### Calculated density of states near the Fermi level, change in volume per atom and distance to the site's neighbours of point defects in crystals that contain carbon

This table covers 10 point defects in crystals that contain carbon. Their density of states near the Fermi level, change in volume per atom and distance to the site's neighbours were calculated with LDA using SIESTA.

```
crystal	crystal structure	defect	DOS within 0.4 eV of the Fermi level (states/eV per atom)	change in volume (%)	mean distance to neighbours (Å)
GaMo2C	P6_3/mmc	12.5% Sn, +1.2% biaxial strain in the (0001) plane	0.577	1.16	2.94
NbC	rock salt	25% Sn	0.423	5.55	2.26
Ca2Sc2P2C	P-6m2	12.5% Ge	0.372	0.93	2.79
Hf2TlC	P6_3/mmc	25% S	0.345	3.14	2.44
Ta4NbC5	R-3m	8.33% W	0.334	-0.42	2.20
NbSi3C4	P3m1	6.25% N	0.275	-0.56	1.94
Si3C	R-3m	16.7% P	0.230	2.54	2.04
SiGe2C	R3m	25% S	0.194	9.26	2.18
GeSn3C2	P3m1	25% B	0.161	1.47	2.25
SnC	P3m1	8.33% N	0.122	0.22	1.53
```

A larger distance to the site's neighbours goes, on the whole, with a higher density of states near the Fermi level. Against the trend, GeSn3C2 with 25% B combines a larger distance to the site's neighbours than NbSi3C4 with 6.25% N (2.25 Å versus 1.94 Å) with a lower density of states near the Fermi level (0.161 states/eV per atom versus 0.275 states/eV per atom).